# Calculated minimum optical phonon frequency and volume per atom for crystals that contain chlorine

The table lists the minimum optical phonon frequency and volume per atom of 8 crystals that contain chlorine, calculated with PBE+D3 in CP2K.

```
crystal         structure  min. optical phonon at Γ (cm⁻¹)  volume per atom (Å³)
BaICl        half-Heusler                            82.12                40.925
SiGeAs2Cl2             C2                           −26.71                30.507
SnPbCl6                R3                            36.40                30.132
Cd3Bi2S2Cl8          C2/m                           −26.00                26.824
Zn3Bi2S2Cl8          C2/m                           −58.73                24.429
LiAgBrCl           P4/mmm                          −120.41                21.258
LiCl             wurtzite                            71.57                20.088
Li3ClO              Pm-3m                           151.20                11.270
```

Across these crystals, the volume per atom gives no clear guide to the minimum optical phonon frequency. The 3 crystals that contain lithium have a mean volume per atom of 17.539 Å³. The others average 30.563 Å³.

In the table of phonon frequencies, a negative value denotes an imaginary frequency. Such a mode shows that the structure is not stable in this form. The calculations do not establish that each of these crystals can be made, and some exist only on paper.